The table gives the surface energy and mean nearest-neighbour distance calculated for 19 films that contain iron. The calculations were performed with UPET 0.3.1 at the PET-OMat-S level.

<table>
<tr><th>crystal</th><th>crystal structure</th><th>film</th><th>surface energy (J/m²)</th><th>mean nearest-neighbour distance (Å)</th></tr>
<tr><td>FeB4(001)</td><td>Pnnm</td><td>7.5 Å</td><td>2.5</td><td>1.745</td></tr>
<tr><td>FeNi2Pt(110)</td><td>Pmmm</td><td>6.4 Å</td><td>1.8</td><td>2.515</td></tr>
<tr><td>Fe4Co(110)</td><td>I4/m</td><td>4.5 Å</td><td>2.6</td><td>2.412</td></tr>
<tr><td>Zr2Fe(101)</td><td>I4/mcm</td><td>6.3 Å</td><td>1.6</td><td>2.541</td></tr>
<tr><td>FeCoNi(11-20)</td><td>P3m1</td><td>10.0 Å</td><td>2.2</td><td>2.386</td></tr>
<tr><td>MnFe3(11-20)</td><td>P-6m2</td><td>7.3 Å</td><td>2.8</td><td>2.399</td></tr>
<tr><td>FeCoPd2(110)</td><td>Pmmm</td><td>4.4 Å</td><td>1.5</td><td>2.508</td></tr>
<tr><td>Fe3Pt(111)</td><td>Cu3Au type</td><td>8.6 Å</td><td>2.0</td><td>2.597</td></tr>
<tr><td>FeNiB2(010)</td><td>Amm2</td><td>5.7 Å</td><td>2.8</td><td>1.916</td></tr>
<tr><td>Al5Fe2Ni3(010)</td><td>C2/m</td><td>5.9 Å</td><td>1.8</td><td>2.455</td></tr>
<tr><td>Fe2PdPt(110)</td><td>Pmmm</td><td>8.8 Å</td><td>1.7</td><td>2.611</td></tr>
<tr><td>Fe2CoPt(010)</td><td>Immm</td><td>8.5 Å</td><td>1.9</td><td>2.472</td></tr>
<tr><td>Al5Fe3(110)</td><td>P4/mmm</td><td>4.1 Å</td><td>1.6</td><td>2.502</td></tr>
<tr><td>FeCo(010)</td><td>Imma</td><td>5.9 Å</td><td>2.4</td><td>2.420</td></tr>
<tr><td>Fe3Co3NiPd2(10-10)</td><td>P31m</td><td>7.7 Å</td><td>1.9</td><td>2.436</td></tr>
<tr><td>AlFe3(110)</td><td>Fm-3m</td><td>8.1 Å</td><td>2.1</td><td>2.437</td></tr>
<tr><td>FeNi2(110)</td><td>I4/mmm</td><td>3.5 Å</td><td>2.4</td><td>2.421</td></tr>
<tr><td>FeCo8(100)</td><td>I4/mmm</td><td>7.4 Å</td><td>2.6</td><td>2.404</td></tr>
<tr><td>ZrFe2Si2(100)</td><td>I4/mmm</td><td>7.6 Å</td><td>2.5</td><td>2.370</td></tr>
</table>

A larger mean nearest-neighbour distance is generally accompanied by a lower surface energy, although the trend is not strict. This tendency does not hold for MnFe3(11-20) and FeB4(001). Although MnFe3(11-20) has the larger mean nearest-neighbour distance of the two (2.399 Å against 1.745 Å), its surface energy, 2.8 J/m², is higher than that of FeB4(001), 2.5 J/m². A further exception is found for Fe3Pt(111) and Al5Fe3(110). Although the mean nearest-neighbour distance of Fe3Pt(111) is larger (2.597 Å against 2.502 Å), its surface energy is higher (2.0 J/m² against 1.6 J/m²). Of all entries, Fe2PdPt(110) shows the largest mean nearest-neighbour distance (2.611 Å) and FeB4(001) the smallest (1.745 Å).